## Table of longitudinal speed of sound, elastic constant C12 and transverse speed of sound for crystals that contain yttrium

GPAW 26.7.0 calculations with PBE gave the longitudinal speed of sound, elastic constant C12 and transverse speed of sound of the 16 crystals that contain yttrium in the table.

| crystal | structure | longitudinal speed of sound (km/s) | C12 (GPa) | transverse speed of sound (km/s) |
|---|---|---|---|---|
| YB2 | P6/mmm | 8.55 | 50 | 5.5 |
| YScInN3 | P3m1 | 6.88 | 100 | 3.9 |
| YAlN2 | P3m1 | 6.75 | 85 | 3.2 |
| YAsO4 | I4_1/amd | 6.47 | 38 | 3.4 |
| YAl2 | cubic Laves | 6.42 | 34 | 3.9 |
| YGa2 | P6/mmm | 4.84 | 50 | 2.9 |
| YSe | rock salt | 4.54 | 23 | 2.3 |
| YCu | CsCl type | 4.38 | 50 | 2.4 |
| Y4P2S3 | P-43m | 4.35 | 35 | 1.8 |
| Y2Se2S | P-6m2 | 4.34 | 72 | 1.9 |
| YZn | CsCl type | 4.34 | 46 | 2.4 |
| YCuS2 | I-42d | 4.32 | 53 | 1.5 |
| YZr3 | Cu3Au type | 4.26 | 64 | 2.1 |
| Y2ZnSe4 | spinel | 4.21 | 43 | 2.2 |
| YInAg | I4mm | 3.63 | 46 | 1.9 |
| YAu | CsCl type | 3.58 | 64 | 1.8 |

A higher longitudinal speed of sound generally goes with a higher transverse speed of sound here, though not in every case. Not every pair fits. Although the longitudinal speed of sound of Y4P2S3 is higher than that of Y2ZnSe4 (4.35 km/s, 4.21 km/s), its transverse speed of sound, 1.8 km/s, is lower than the 2.2 km/s of Y2ZnSe4. Mean transverse speed of sound: 1.7 km/s for the 3 crystals that contain sulfur, 2.9 km/s for the remaining ones. The transverse speed of sound ranges from 1.5 km/s for YCuS2 to 5.5 km/s for YB2.